The densities in the following table were computed in SIESTA with revPBE, for 6 crystals that contain arsenic. The mean atomic mass needs no calculation of this kind, since it follows from the formula of each crystal.

| crystal | density (g/cm³) | mean atomic mass (u) |
|---|---|---|
| NiAs (zinc blende) | 5.81 | 67 |
| LiCrAsI (P3m1) | 4.71 | 65 |
| MgSnAs2 (P3m1) | 4.05 | 73 |
| Al5As2N3 (I-4m2) | 3.61 | 33 |
| Al3As2P (P3m1) | 3.14 | 44 |
| Al8As4P3N (R3m) | 3.07 | 39 |

The lowest density belongs to Al8As4P3N, at 3.07 g/cm³. The highest belongs to NiAs, at 5.81 g/cm³. On the whole, the density tends to be higher where the mean atomic mass is higher. Compare MgSnAs2 and NiAs: the mean atomic mass is higher for MgSnAs2 (73 u, against 67 u), but the density is lower (4.05 g/cm³, against 5.81 g/cm³). With a volume per atom of 29.993 Å³ against 19.087 Å³ for NiAs, the atoms of MgSnAs2 are spread over more space, and that is why MgSnAs2 has the lower density even though its atoms are heavier. Taking the 3 crystals that contain aluminium on their own, their density averages 3.27 g/cm³, against 4.86 g/cm³ for the rest.